For 19 crystals that contain oxygen, the Debye temperature, shear modulus, volume per atom and longitudinal speed of sound were calculated with MACE-MPA-0+D3(BJ). The calculations were performed with MACE 0.3.16, and the results are collected in the table.

```
crystal       structure  elastic Debye temperature (K)  shear modulus (GPa)  volume per atom (Å³)  longitudinal speed of sound (km/s)
Sc3TaO7            Cmmm                          597.9                   92                11.830                               7.436
Mg2SiGeO6            Cm                          580.6                   58                 9.703                               7.498
BaCaZr2O6         Fm-3m                          557.0                   87                14.681                               7.346
LaScAl2O6         P-3m1                          538.1                   63                11.751                               7.170
Ce2AlGaO6           R-3                          496.8                   78                11.157                               6.337
Ca2ScNbO6          Pmm2                          493.1                   48                13.508                               6.637
CaZrO3              R-3                          486.7                   53                13.882                               6.687
GeTeO4             Cmmm                          458.1                   60                12.043                               6.471
TaNb3N4O4            Cm                          427.8                   54                13.859                               6.795
Al3As2PO12           C2                          418.0                   29                13.621                               4.803
Al4AsP3O16          I-4                          383.4                   20                15.591                               4.438
Mg2Zn3CdO6           Cm                          378.6                   34                12.693                               5.821
Zr3Hf3Si2O16         C2                          352.4                   38                10.769                               6.121
MgZn2CdO4           R3m                          349.6                   32                13.096                               5.503
YScHf2O7             C2                          285.5                   26                15.246                               4.750
Mg2ZnCd5O8           Pm                          277.5                   23                14.717                               4.882
La2TiBiO6            R3                          276.6                   28                16.014                               4.394
ScAgPt3O8           R3m                          269.1                   30                12.495                               4.578
Cd2Bi2BrClO4         Pm                          208.3                   20                19.615                               3.318
```

Where the longitudinal speed of sound is higher, the shear modulus is mostly higher too. An exception to this trend is TaNb3N4O4: its longitudinal speed of sound is higher than that of Ce2AlGaO6 (6.795 km/s vs 6.337 km/s), yet its shear modulus is lower (54 GPa vs 78 GPa).

Averaged over the 4 crystals that contain cadmium, the shear modulus is 27 GPa. For the other crystals, the average is 51 GPa. A similar longitudinal speed of sound does not imply a similar shear modulus, as the comparison of Sc3TaO7 (7.436 km/s, 92 GPa) with Mg2SiGeO6 (7.498 km/s, 58 GPa) shows.